Calculated elastic constant C12, formation energy, Young's modulus and elastic constant C13 (method PET-MAD-S 1.6, code UPET 0.3.1) are tabulated for 14 crystals that contain selenium.

| crystal | structure | C12 (GPa) | formation energy (eV/atom) | Young's modulus (GPa) | C13 (GPa) |
|---|---|---|---|---|---|
| Ba2CdSe2F2 | P-4m2 | 19 | -2.733 | 63.59 | 35.11 |
| Zn2AlAgSe4 | I-42m | 49 | -0.795 | 60.45 | 48.69 |
| Pb3TeSeS | P3m1 | 27 | -0.624 | 60.08 | 37.42 |
| InCuSeS | P-4 | 54 | -0.602 | 59.49 | 55.48 |
| ZnCdSe2 | P-4m2 | 27 | -0.805 | 56.68 | 45.94 |
| CdSe | P3_221 | 26 | -0.678 | 50.21 | 36.41 |
| Zn2Cd2HgSe5 | P3m1 | 39 | -0.677 | 49.38 | 35.48 |
| Li6SeC | P-6m2 | 39 | -0.312 | 46.99 | 4.93 |
| Mg2BeCd4Se7 | R3m | 39 | -0.941 | 46.72 | 33.92 |
| Cd4TeSeS2 | P-4m2 | 30 | -0.727 | 43.44 | 44.06 |
| Mg2CdTe2Se | P3m1 | 30 | -1.021 | 39.22 | 26.88 |
| Hg5SeS4 | R3m | 47 | -0.228 | 34.60 | 38.66 |
| GaAuTeSe | P3m1 | 52 | -0.234 | 21.23 | 25.59 |
| K6TaNbSe8 | R3 | 15 | -1.346 | 17.88 | 11.78 |

InCuSeS has the highest elastic constant C12 in the table (54 GPa), and K6TaNbSe8 has the lowest elastic constant C12 (15 GPa). A higher elastic constant C12 mostly goes with a higher formation energy. The trend does not hold for Mg2BeCd4Se7 compared with Pb3TeSeS. With an elastic constant C12 of 39 GPa against 27 GPa, Mg2BeCd4Se7 still has the lower formation energy, -0.941 eV/atom against -0.624 eV/atom.